**Table of band gaps for crystals of two elements**

Listed here are 12 crystals of two elements together with their band gaps, as calculated in VASP at the SCAN level. Before these calculations, the structures had been relaxed using PBE. The mean atomic mass column is derived from the formula, not from the calculations.

\begin{tabular}{lrrr}
\hline
crystal & structure & mean atomic mass (u) & band gap (eV) \\
\hline
FeNi & P3m1 & 57.3 & 0.00 \\
ScF3 & R-3c & 25.5 & 6.93 \\
ZnO & P4\_2/mnm & 40.7 & 1.06 \\
ZnPt & P4/mmm & 130.2 & 0.00 \\
TeSe2 & P4\_32\_12 & 95.2 & 0.63 \\
NaBr & rock salt & 51.4 & 4.80 \\
Hf2S & P6\_3/mmc & 129.7 & 0.00 \\
MnSe & R-3m & 67.0 & 1.45 \\
Pd2Ge & Pnma & 95.2 & 0.00 \\
TaW & Cmmm & 182.4 & 0.00 \\
Ga2O3 & R-3c & 37.5 & 2.92 \\
SnO2 & Cc & 50.2 & 2.58 \\
\hline
\end{tabular}

On the whole, the mean atomic mass tends to be lower where the band gap is larger. The tendency does not hold for TeSe2 and FeNi. Although TeSe2 has a larger band gap (0.63 eV, against 0.00 eV for FeNi), its mean atomic mass of 95.2 u is higher than the 57.3 u of FeNi. NaBr and ZnO also run against the trend: NaBr has the larger band gap (4.80 eV against 1.06 eV), yet its mean atomic mass of 51.4 u is higher than that of ZnO (40.7 u).